### Point defects in crystals that contain aluminium: maximum atomic spin moment and gap between filled and empty levels

We calculated maximum atomic spin moment and gap between filled and empty levels for 11 point defects in crystals that contain aluminium with HSE06+D3(BJ), using VASP 6.6.1. The table gives the results. All structures had been relaxed with r2SCAN before these calculations.

| crystal | crystal structure | defect | max. spin moment of an atom (μB) | gap between filled and empty levels (eV) |
|---|---|---|---|---|
| Al2SiO5 | Pnma | Al vacancy (4-fold site), cell of 31 atoms | 0.742 | 2.38 |
| GaAlN2 | P3m1 | Al vacancy (site 1 of 2), cell of 31 atoms | 0.553 | 1.33 |
| Al2B3N5 | R3m | Pb-doped, cell of 40 atoms | 0.283 | 1.16 |
| Na7Al3O8 | P-1 | Al vacancy (site 3 of 3), cell of 35 atoms | 0.734 | 0.89 |
| Al2CdS4 | I-4 | Ge-doped, cell of 35 atoms | 0.190 | 0.75 |
| AlGa2P3 | Imm2 | Ga vacancy, cell of 29 atoms | 0.292 | 0.46 |
| Al2Se3 | R3 | Sb-doped, cell of 40 atoms | 0.094 | 0.24 |
| AlIn2SbP2 | I-4m2 | Pb-doped, cell of 30 atoms | 0.077 | 0.14 |
| AlGa3S6 | R3 | Pb-doped, cell of 30 atoms | 0.169 | 0.10 |
| AlGa3In2As6 | Cm | Al-on-As antisite (site 6 of 6), cell of 24 atoms | 0.000 | 0.00 |
| Al2AsP | R3m | P vacancy, cell of 27 atoms | 0.057 | 0.00 |

The maximum atomic spin moment and the gap between filled and empty levels largely follow each other: a larger maximum atomic spin moment usually comes with a larger gap between filled and empty levels. The trend does not hold for the Al vacancy in Na7Al3O8 and the Al vacancy in GaAlN2. With 0.734 μB against 0.553 μB, the maximum atomic spin moment of the Al vacancy in Na7Al3O8 is larger, while its gap between filled and empty levels, 0.89 eV against 1.33 eV, is smaller. With almost equal maximum atomic spin moment, 0.742 μB for the Al vacancy in Al2SiO5 and 0.734 μB for the Al vacancy in Na7Al3O8, the two differ clearly in gap between filled and empty levels: 2.38 eV against 0.89 eV.